**Minimum optical phonon frequency and Young's modulus calculated for crystals of space group R3m**

Listed below are the minimum optical phonon frequency and Young's modulus of 9 crystals of space group R3m. The values were calculated with the unnamed code at the PBEsol level.

| crystal | min. optical phonon at Γ (cm⁻¹) | Young's modulus (GPa) |
|---|---|---|
| VGa3O7 | 34 | 140 |
| HfTiC | 213 | 206 |
| ZnAlSeN | 95 | 129 |
| Cd5Te4Se | 21 | 39 |
| Mg2Zn3SeS4 | 37 | 66 |
| VWC2 | 123 | 155 |
| TaVC2 | 118 | 194 |
| VWPC | 201 | 291 |
| Al2TeC | 108 | 84 |

In most cases, the Young's modulus is higher where the minimum optical phonon frequency is higher. One counterexample is found in Al2TeC, whose minimum optical phonon frequency is higher than that of VGa3O7 (108 cm⁻¹ against 34 cm⁻¹) while its Young's modulus is lower (84 GPa against 140 GPa). The mean minimum optical phonon frequency is 153 cm⁻¹ for the 5 members that contain carbon and 47 cm⁻¹ for the remainder of the set.